**Calculated band gap and effective hole mass across crystals that contain oxygen**

Here we have 6 crystals that contain oxygen. Their band gap and effective hole mass were computed with PBEsol, using Quantum ESPRESSO. The mean atomic mass in the table is not a calculated result: it follows directly from the chemical formula.

```
crystal	band gap (eV)	mean atomic mass (u)	hole mass (mₑ)
LiScO2 (R-3m)	3.842	20.97	1.5
Na2FeO4 (Cmcm)	0.472	23.69	2.2
YAlO3 (P6_3/mmc)	3.612	32.78	1.2
SrCaO2 (Pnma)	3.109	39.92	1.3
TaNb2VO10 (Pm)	1.635	41.26	2.3
HfAg2MoO6 (R-3)	0.899	58.62	1.7
```

If you compare crystals two at a time, the one with the larger band gap mostly has the smaller effective hole mass. The tendency does not hold for LiScO2 and YAlO3. The band gap is 3.842 eV for LiScO2 and 3.612 eV for YAlO3, while the effective hole mass is 1.5 mₑ and 1.2 mₑ respectively, so the effective hole mass of LiScO2 is larger. For the band gap, the extremes are LiScO2 (3.842 eV) and Na2FeO4 (0.472 eV). Measured band gaps are usually larger than those from PBEsol.